# Computed maximum atomic spin moment, mean nearest-neighbour distance and band gap of selected single layers

The maximum atomic spin moment, mean nearest-neighbour distance and band gap of 9 single layers were computed with SIESTA 5.4.2, using PW91, and are shown in the following table.

```
crystal     max. spin moment of an atom (μB)  mean nearest-neighbour distance (Å)  band gap (eV)
Cr2BrCl5                                3.03                               2.3828            1.7
VPtSe2S2                                1.37                               2.4601            0.0
Cr2Br5Cl                                3.12                               2.4700            1.5
ZrHfV2S8                                1.21                               2.4312            0.0
MnBi2Te2S2                              4.55                               2.8542            0.6
TiCl3                                   0.91                               2.4300            0.0
ZrTiMoS6                                1.17                               2.4661            0.0
CrMoGe2Te6                              3.33                               2.6523            0.3
MnCdCl4                                 4.66                               2.5861            2.3
```

If one sorts the crystals by maximum atomic spin moment, the band gap mostly increases along with it: a larger maximum atomic spin moment tends to come with a larger band gap. Compare MnBi2Te2S2 with Cr2BrCl5. The maximum atomic spin moment of MnBi2Te2S2 is larger (4.55 μB against 3.03 μB), while its band gap is smaller (0.6 eV against 1.7 eV), contrary to the tendency. Averaged over the 4 crystals that contain chlorine, the band gap is 1.4 eV. The remaining crystals give a mean of 0.2 eV.